Calculations with PET-MAD-S 1.6 in UPET give the Debye temperature, minimum optical phonon frequency, elastic constant C13 and formation energy of the 11 crystals that contain vanadium collected in the table.

| crystal | structure | elastic Debye temperature (K) | min. optical phonon at Γ (cm⁻¹) | C13 (GPa) | formation energy (eV/atom) |
|---|---|---|---|---|---|
| Hf2VN3 | P-3m1 | 522.86 | 100 | 168.02 | -1.68 |
| V2SiS2N2 | P-6m2 | 804.48 | 125 | 83.39 | -1.00 |
| La2VMoN4 | P-6m2 | 523.17 | 76 | 123.59 | -0.96 |
| ZrV3C4 | R-3m | 806.54 | 142 | 143.84 | -0.64 |
| VW3CN3 | P3m1 | 531.50 | 76 | 188.32 | -0.44 |
| NbVC | I-4m2 | 499.99 | 181 | 97.98 | -0.43 |
| TaVRu2 | P4/mmm | 307.88 | 80 | 144.42 | -0.33 |
| Ta3V3GaGe | R3 | 329.59 | 100 | 119.96 | -0.23 |
| VRuGe | P-6m2 | 319.57 | 43 | 54.03 | -0.23 |
| TaVSi | P3m1 | 260.54 | 146 | 151.21 | 0.05 |
| VGe2Sb | R3m | 228.18 | 80 | 39.56 | 0.26 |

The highest formation energy in the table belongs to VGe2Sb, at 0.26 eV/atom, and the lowest to Hf2VN3, at -1.68 eV/atom. Crystals with a higher formation energy mostly have a lower Debye temperature. Compare ZrV3C4 with Hf2VN3. The formation energy of ZrV3C4 is -0.64 eV/atom, that of Hf2VN3 -1.68 eV/atom, and yet the Debye temperature of ZrV3C4 (806.54 K) is higher than that of Hf2VN3 (522.86 K).

Calculations of this kind do not show whether all of these crystals can actually be made, and some of them exist only on paper.